**Table of lattice parameter a, elastic constant C44 and band gap for crystals of the ReO3 type**

The table below lists the lattice parameter a, elastic constant C44 and band gap of 7 crystals of the ReO3 type, calculated with PBEsol in VASP 6.6.1.

| crystal | a (Å) | C44 (GPa) | band gap (eV) |
|---|---|---|---|
| TcO3 | 3.7199 | 70.9 | 0.0 |
| OsO3 | 3.7459 | 66.8 | 0.0 |
| MoO3 | 3.7890 | 62.7 | 0.0 |
| YH3 | 4.2164 | 3.5 | 2.3 |
| Au3N | 4.2398 | 9.7 | 0.2 |
| YCl3 | 5.2173 | 7.2 | 3.9 |
| YBr3 | 5.5100 | 6.7 | 3.0 |

Crystals with a larger band gap mostly also have a larger lattice parameter a. Not every pair follows the pattern. For YH3 and Au3N, the band gaps are 2.3 eV and 0.2 eV, so YH3 has the larger band gap, yet the lattice parameters a are 4.2164 Å and 4.2398 Å, and the lattice parameter a of YH3 is the smaller one. For the 3 crystals in the table that contain yttrium, the mean band gap comes to 3.1 eV. The remaining crystals have a mean of 0.1 eV.